**On the ionisation energy, electron affinity and minimum direct gap of films that contain aluminium**

Here I collect 11 films that contain aluminium together with their ionisation energy, electron affinity and minimum direct gap. All values come from my own LAK calculations in VASP. I should add that the structures themselves were relaxed earlier with r2SCAN, not with the method used for these values.

| crystal | crystal structure | film | ionisation energy (eV) | electron affinity (eV) | minimum direct gap (eV) |
|---|---|---|---|---|---|
| Sc2AlN3(001) | C2/m | 17.7 Å | 3.8 | 2.577 | 1.5 |
| AlN(110) | rock salt | 10.0 Å | 4.7 | 3.106 | 1.6 |
| ScAl5N6(010) | C2/m | 13.2 Å | 4.8 | 3.465 | 1.4 |
| AlAs(10-10) | wurtzite | 10.4 Å | 5.6 | 3.523 | 2.3 |
| Al2GaIn2P5(11-20) | R3m | 4.0 Å | 6.1 | 3.524 | 2.7 |
| Al2PN(11-20) | P3m1 | 5.2 Å | 5.7 | 3.628 | 2.2 |
| InAlN2(010) | Pna2_1 | 10.0 Å | 5.7 | 3.954 | 1.7 |
| Al2AsP(11-20) | R3m | 7.9 Å | 5.9 | 4.018 | 2.1 |
| Al4GeO8(001) | C2/m | 7.6 Å | 6.9 | 4.198 | 2.7 |
| AlSb(11-20) | wurtzite | 6.5 Å | 5.2 | 4.322 | 1.3 |
| AlAgO2(010) | Pna2_1 | 6.9 Å | 6.1 | 4.713 | 1.6 |

As a rough rule, the larger the electron affinity, the higher the ionisation energy, with some exceptions. Compare AlSb(11-20) and Al2GaIn2P5(11-20). The electron affinity is 4.322 eV for AlSb(11-20) and 3.524 eV for Al2GaIn2P5(11-20), the ionisation energy 5.2 eV and 6.1 eV. Here the crystal with the larger electron affinity has the lower ionisation energy, contrary to the trend.